Density of states near the Fermi level, degree of spin polarisation near the Fermi level and net spin moment per atom of crystals of space group I4/mmm that contain oxygen

For 10 crystals of space group I4/mmm that contain oxygen, the density of states near the Fermi level, degree of spin polarisation near the Fermi level and net spin moment per atom listed here come from calculations with r2SCAN, carried out in VASP. The structures themselves were not optimized in this step but had already been relaxed with PBEsol. The mean atomic mass shown alongside follows from the formula alone and is not a calculated result.

```json
[
  {"crystal": "Ca2CoCl2O2", "DOS within 0.2 eV of the Fermi level (states/eV per atom)": 0.098, "mean atomic mass (u)": 34.6, "degree of spin polarisation (%)": 35.5, "net moment per atom (μB)": 0.37},
  {"crystal": "La2FeO4", "DOS within 0.2 eV of the Fermi level (states/eV per atom)": 0.245, "mean atomic mass (u)": 56.8, "degree of spin polarisation (%)": 52.5, "net moment per atom (μB)": 0.51},
  {"crystal": "La2NiO4", "DOS within 0.2 eV of the Fermi level (states/eV per atom)": 0.263, "mean atomic mass (u)": 57.2, "degree of spin polarisation (%)": 67.0, "net moment per atom (μB)": 0.17},
  {"crystal": "Ca2FeCl2O2", "DOS within 0.2 eV of the Fermi level (states/eV per atom)": 0.197, "mean atomic mass (u)": 34.1, "degree of spin polarisation (%)": 68.8, "net moment per atom (μB)": 0.52},
  {"crystal": "Sr2IrS2O2", "DOS within 0.2 eV of the Fermi level (states/eV per atom)": 0.420, "mean atomic mass (u)": 66.2, "degree of spin polarisation (%)": 70.0, "net moment per atom (μB)": 0.14},
  {"crystal": "Pr2CuO4", "DOS within 0.2 eV of the Fermi level (states/eV per atom)": 0.434, "mean atomic mass (u)": 58.5, "degree of spin polarisation (%)": 83.5, "net moment per atom (μB)": 0.50},
  {"crystal": "Sr2RhO4", "DOS within 0.2 eV of the Fermi level (states/eV per atom)": 0.298, "mean atomic mass (u)": 48.9, "degree of spin polarisation (%)": 86.2, "net moment per atom (μB)": 0.16},
  {"crystal": "Sm2SbO2", "DOS within 0.2 eV of the Fermi level (states/eV per atom)": 1.149, "mean atomic mass (u)": 90.9, "degree of spin polarisation (%)": 88.9, "net moment per atom (μB)": 2.04},
  {"crystal": "Sm2TeO2", "DOS within 0.2 eV of the Fermi level (states/eV per atom)": 1.180, "mean atomic mass (u)": 92.1, "degree of spin polarisation (%)": 90.8, "net moment per atom (μB)": 2.00},
  {"crystal": "V2SeO2", "DOS within 0.2 eV of the Fermi level (states/eV per atom)": 0.107, "mean atomic mass (u)": 42.6, "degree of spin polarisation (%)": 99.9, "net moment per atom (μB)": 0.80}
]
```

As a rule, crystals with a higher mean atomic mass here also have a higher density of states near the Fermi level, though the pattern is not without exceptions. Not every crystal follows suit. Although Ca2CoCl2O2 exceeds Ca2FeCl2O2 in mean atomic mass, with 34.6 u against 34.1 u, its density of states near the Fermi level of 0.098 states/eV per atom is lower than that of Ca2FeCl2O2, which is 0.197 states/eV per atom.